Crystals of space group P3m1: density and mean nearest-neighbour distance

For 13 crystals of space group P3m1, we calculated density and mean nearest-neighbour distance with PET-OMAD-S+D3(BJ) in UPET. The results are in the table. Unlike the other columns, the mean atomic mass follows directly from the formula.

| crystal | mean atomic mass (u) | density (g/cm³) | mean nearest-neighbour distance (Å) |
|---|---|---|---|
| MgCd5Te6 | 112.7 | 5.7 | 2.770 |
| AlGa2Sb3 | 88.6 | 5.3 | 2.617 |
| ZnHgS2 | 82.5 | 6.4 | 2.349 |
| MgZnO2 | 30.4 | 4.3 | 1.960 |
| GaIn5Sb6 | 114.5 | 5.9 | 2.744 |
| Ga2InN3 | 49.4 | 6.6 | 1.975 |
| Al2InSb3 | 89.0 | 5.0 | 2.658 |
| MgSiN2 | 20.1 | 3.1 | 1.777 |
| Al4SeS3 | 35.4 | 2.8 | 2.333 |
| Mg4SiSn3N8 | 37.1 | 4.8 | 1.932 |
| Si5GeC6 | 23.8 | 3.8 | 1.882 |
| GaAlAs2 | 61.6 | 4.6 | 2.429 |
| WMo3Se4S4 | 76.3 | 7.3 | 2.433 |

The highest density is found for WMo3Se4S4 (7.3 g/cm³), the lowest density for Al4SeS3 (2.8 g/cm³). Where the density is higher, the mean atomic mass is usually higher too. Ga2InN3 and Al2InSb3 break the trend. With 6.6 g/cm³, the density of Ga2InN3 is higher than the 5.0 g/cm³ of Al2InSb3. The mean atomic mass of Ga2InN3 is lower, though: 49.4 u against 89.0 u. For Al2InSb3, the volume per atom is 29.808 Å³. For Ga2InN3, it is 12.493 Å³. Because density is mean atomic mass divided by volume per atom, this extra room makes Al2InSb3 the less dense one despite its heavier atoms. A further case is WMo3Se4S4 against MgCd5Te6. With 7.3 g/cm³, WMo3Se4S4's density is higher than the 5.7 g/cm³ of MgCd5Te6. Even so, WMo3Se4S4's mean atomic mass of 76.3 u is lower than the 112.7 u of MgCd5Te6. MgCd5Te6 is less dense than WMo3Se4S4 even with heavier atoms. Each atom takes up 32.816 Å³, against 17.466 Å³ in WMo3Se4S4. Density is the mean atomic mass over the volume per atom, so the extra room decides it.